The following table holds calculated maximum gap near the Fermi level, maximum atomic spin moment and distance to the site's neighbours for 12 point defects in crystals that contain indium. The calculations used PBE and were run in VASP.

| crystal | crystal structure | defect | max. gap near the Fermi level (eV) | max. spin moment of an atom (μB) | mean distance to neighbours (Å) |
|---|---|---|---|---|---|
| AlGaInN3 | Cm | Pb-doped, cell of 36 atoms | 0.660 | 0.162 | 2.30 |
| AlInCu2S4 | I-4 | Co-doped, cell of 32 atoms | 0.417 | 1.763 | 2.27 |
| ScGa2InO6 | R3 | Cd-doped, cell of 40 atoms | 2.362 | 0.096 | 2.29 |
| In2O3 | Ia-3 | Zn-doped, cell of 40 atoms | 0.817 | 0.083 | 2.15 |
| AlGaIn2O6 | P-6m2 | P-doped, cell of 30 atoms | 0.491 | 0.281 | 2.28 |
| GaInO3 | R32 | Zn-doped, cell of 40 atoms | 1.403 | 0.082 | 2.18 |
| InAlN2 | Pmc2_1 | Cd-doped, +0.8% biaxial strain in the (001) plane, cell of 32 atoms | 1.079 | 0.182 | 2.27 |
| AlInCdO4 | R3m | Ag-doped, cell of 28 atoms | 0.548 | 0.301 | 2.20 |
| Al2GaInO6 | R3 | Ti-doped, cell of 40 atoms | 3.271 | 0.814 | 2.09 |
| Sc2AlInO6 | R3 | Mo-doped, cell of 40 atoms | 2.265 | 2.252 | 2.14 |
| ScAlIn2O6 | R3 | Cd-doped, cell of 40 atoms | 2.036 | 0.099 | 2.24 |
| Sc2GaInO6 | R3 | Cd-doped, cell of 40 atoms | 2.737 | 0.099 | 2.27 |

The table shows no clear relation between maximum atomic spin moment and maximum gap near the Fermi level. No crystal here exceeds Mo-doped Sc2AlInO6 in maximum atomic spin moment, and none falls below Zn-doped GaInO3. The 8 crystals that contain aluminium have a mean maximum atomic spin moment of 0.732 μB, the others one of 0.090 μB.